This brief covers 9 point defects in crystals that contain oxygen. Their maximum gap near the Fermi level and maximum atomic spin moment were calculated with r2SCAN, run in VASP.

| crystal | crystal structure | defect | max. gap near the Fermi level (eV) | max. spin moment of an atom (μB) |
|---|---|---|---|---|
| Na2MoO4 | spinel | Nb-doped, cell of 28 atoms | 4.382 | 0.193 |
| Sc3InO6 | Cm | 11.1% Zn | 3.900 | 0.202 |
| Al2O3 | R-3 | P-doped, cell of 40 atoms | 2.889 | 0.355 |
| AlGa3O6 | R3 | 16.7% Ge | 2.645 | 0.343 |
| NaTi2BiO6 | R3 | In-doped, cell of 40 atoms | 2.474 | 0.168 |
| Ba2TaBiO6 | R-3 | W-doped, cell of 40 atoms | 1.816 | 0.697 |
| MgZnO2 | Pmc2_1 | Ag-doped, cell of 32 atoms | 1.683 | 0.336 |
| KTaO3 | cubic perovskite | 16.7% N | 0.858 | 0.576 |
| Mn3WO6 | R-3 | Mo-doped, cell of 40 atoms | 0.731 | 4.477 |

Where the maximum atomic spin moment is larger, the maximum gap near the Fermi level is mostly smaller. For Sc3InO6 with 11.1% Zn and In-doped NaTi2BiO6 the order is different: Sc3InO6 with 11.1% Zn has the larger maximum atomic spin moment (0.202 μB versus 0.168 μB), while its maximum gap near the Fermi level (3.900 eV) is larger than that of In-doped NaTi2BiO6 (2.474 eV). Nb-doped Na2MoO4 has the largest maximum gap near the Fermi level (4.382 eV), while Mo-doped Mn3WO6 has the smallest maximum gap near the Fermi level (0.731 eV).